## Computed volume per atom and formation energy of selected crystals that contain chlorine

We calculated the volume per atom and formation energy of 10 crystals that contain chlorine with SevenNet-l3i5, using SevenNet. The results are summarized in the table. The mean atomic mass comes from the formula of each crystal rather than from the calculations.

```
crystal             structure  mean atomic mass (u)  volume per atom (Å³)  formation energy (eV/atom)
Sc2Mn2N3Cl3             P-6m2                    35                15.802                      −0.911
BaSr3Cl4F4               I4mm                    51                21.459                      −3.287
KCuCl3       cubic perovskite                    42                22.811                      −1.130
Cs2SiCl3F3               Fmm2                    51                27.372                      −2.377
CuBiCl4                  Cmmm                    69                27.630                      −0.779
RbAgCl2                 P-3m1                    66                28.937                      −1.167
GaSnCl5                  Immm                    52                29.372                      −0.968
CsRbClF                  P4mm                    68                35.612                      −2.292
SrCl2                I4_1/amd                    53                37.892                      −2.500
Cs3ClO               P6_3/mmc                    90                38.408                      −1.372
```

In this table, the volume per atom and the formation energy show no clear relation to each other. The 3 crystals that contain fluorine have a mean formation energy of −2.652 eV/atom, while the others have a mean of −1.261 eV/atom.